Calculated band gap and mean nearest-neighbour distance in sheets that contain lead

Each row holds one of 20 sheets that contain lead. The columns give band gap and mean nearest-neighbour distance. The values come from calculations with PBE in CP2K 2026.2.

```
crystal	band gap (eV)	mean nearest-neighbour distance (Å)
PbF2	3.5	2.51
PbCl2	3.0	2.96
CdPbBr4	2.9	2.88
AgPb4ClO4	2.7	2.33
PbIBr	2.7	3.15
PbI2	2.5	3.29
SnPbI4	2.2	3.25
PbS	2.1	2.71
Sn2Pb2SO3	2.0	2.26
Sn2Pb2S3O	1.7	2.47
PbSe	1.3	2.84
SnPbSeS	1.2	2.71
GePb3TeSe2S	1.2	2.76
PbSb2Te4	0.8	3.13
PbSb2Te2Se2	0.2	2.99
GeSnPbTe4	0.0	2.99
In2PbTe4	0.0	3.05
GeSnPbS4	0.0	2.64
GeSnPbSe4	0.0	2.78
ZrPbPBr	0.0	2.70
```

The band gap does not follow the mean nearest-neighbour distance in any clear way here. The crystals CdPbBr4 and PbSe have nearly the same mean nearest-neighbour distance, 2.88 Å and 2.84 Å. Their band gap differs clearly, with 2.9 eV for CdPbBr4 and 1.3 eV for PbSe. The mean band gap is 0.3 eV for crystals that contain germanium. There are 4 of them. The remaining crystals average 1.8 eV.